Table of minimum direct gap and formation energy for crystals that contain titanium

The minimum direct gap and formation energy of 12 crystals that contain titanium are tabulated below. I obtained them from calculations with LDA, carried out in Quantum ESPRESSO. Unlike the calculated columns, the mean atomic mass needs nothing beyond the formula.

| crystal | mean atomic mass (u) | minimum direct gap (eV) | formation energy (eV/atom) |
|---|---|---|---|
| Sr3HfTi2O9 (P-3m1) | 45.4 | 2.5 | -3.6221 |
| Hf3TiO8 (Amm2) | 59.3 | 2.9 | -3.7499 |
| TiO2 (Pbcn) | 26.6 | 2.7 | -3.4369 |
| SrTiO3 (cubic perovskite) | 36.7 | 2.2 | -3.5792 |
| TiRuO3 (R3c) | 39.4 | 0.3 | -2.3872 |
| Sr2HfTiO6 (Amm2) | 49.8 | 2.9 | -3.6351 |
| SrSc2TiO6 (R3) | 32.1 | 3.5 | -3.6508 |
| Ba2LiLaTi4O12 (I4/mmm) | 40.2 | 1.9 | -3.4398 |
| Ti2SnPbO6 (P4/mmm) | 51.8 | 1.2 | -2.5971 |
| Zr3TiO8 (Pmm2) | 37.5 | 2.9 | -3.6886 |
| ZrTiPb2O6 (I4mm) | 64.9 | 2.5 | -2.7235 |
| LiLaTi2O6 (Pmm2) | 33.8 | 2.1 | -3.4345 |

Of all entries, TiRuO3 shows the highest formation energy (-2.3872 eV/atom), while Hf3TiO8 shows the lowest formation energy (-3.7499 eV/atom). The data show an inverse link between minimum direct gap and formation energy, although some crystals may not follow it. One exception is ZrTiPb2O6: its minimum direct gap is larger than that of Ba2LiLaTi4O12 (2.5 eV against 1.9 eV), yet its formation energy is higher (-2.7235 eV/atom against -3.4398 eV/atom). TiO2 and SrTiO3 are a second exception: TiO2 has the larger minimum direct gap (2.7 eV against 2.2 eV), yet its formation energy of -3.4369 eV/atom is higher than the -3.5792 eV/atom of SrTiO3. Crystals that contain hafnium (3 of them) average -3.6690 eV/atom in formation energy, while the remaining ones average -3.2153 eV/atom.